### Table of defect formation energy and outward shift of the neighbours for boron vacancies in crystals that contain nitrogen

The table lists the defect formation energy and outward shift of the neighbours of 6 boron vacancies in crystals that contain nitrogen, calculated with MACE-MPA-0 in MACE.

```
crystal  crystal structure                                                                 defect  defect formation energy (eV)  mean outward shift of neighbours (Å)
Al2B3N5                R3m                              B vacancy (site 3 of 3), cell of 39 atoms                           5.1                                   0.2
LaBN2                  P-1                              B vacancy (site 1 of 3), cell of 23 atoms                           5.1                                  -0.1
BN                wurtzite  B vacancy, +1.5% biaxial strain in the (0001) plane, cell of 35 atoms                           4.5                                   0.1
Zn3BN3              P4/mmm                                            B vacancy, cell of 27 atoms                           3.3                                   0.4
B6PN5                 P31m                              B vacancy (next to 3 N), cell of 35 atoms                           1.7                                   0.2
B2PN                  P3m1                              B vacancy (3-fold site), cell of 35 atoms                           0.7                                   0.4
```

Crystals with a higher defect formation energy mostly have a smaller outward shift of the neighbours. The B vacancy in Al2B3N5 and the B vacancy in BN run against this tendency. The B vacancy in Al2B3N5 has the higher defect formation energy, 5.1 eV against 4.5 eV, but its outward shift of the neighbours, 0.2 Å, is larger than the 0.1 Å of the B vacancy in BN.